**Crystals that contain aluminium and their calculated Young's modulus, Debye temperature and bulk modulus**

For 9 crystals that contain aluminium, the Young's modulus, Debye temperature and bulk modulus were obtained from MACE-MPA-0 calculations carried out in MACE 0.3.16, and the results are compiled below.

| crystal | structure | Young's modulus (GPa) | elastic Debye temperature (K) | bulk modulus (GPa) |
|---|---|---|---|---|
| V2Zn3Al3 | C222 | 130.03 | 412 | 113.6 |
| YScAlN3 | P2/m | 273.81 | 695 | 180.1 |
| Al2PN | R-3m | 96.20 | 470 | 115.3 |
| La3Al2FeO9 | Cmmm | 270.18 | 599 | 180.2 |
| YAlO3 | cubic perovskite | 314.04 | 745 | 191.2 |
| AlGa3Sb3As | Cm | 67.53 | 251 | 50.8 |
| AlSb | wurtzite | 62.92 | 260 | 51.5 |
| Al4As3P | Pmm2 | 98.54 | 395 | 87.6 |
| MnAl2Re3 | Amm2 | 283.38 | 397 | 225.5 |

The Debye temperatures range from 251 K for AlGa3Sb3As to 745 K for YAlO3. As a general tendency, crystals whose Debye temperature is higher also have a higher Young's modulus.

One counterexample is found in Al2PN, whose Debye temperature is higher than that of MnAl2Re3 (470 K against 397 K) while its Young's modulus is lower (96.20 GPa against 283.38 GPa). A close match in Debye temperature between Al4As3P (395 K) and MnAl2Re3 (397 K) is not reflected in the Young's modulus, which amounts to 98.54 GPa and 283.38 GPa, respectively.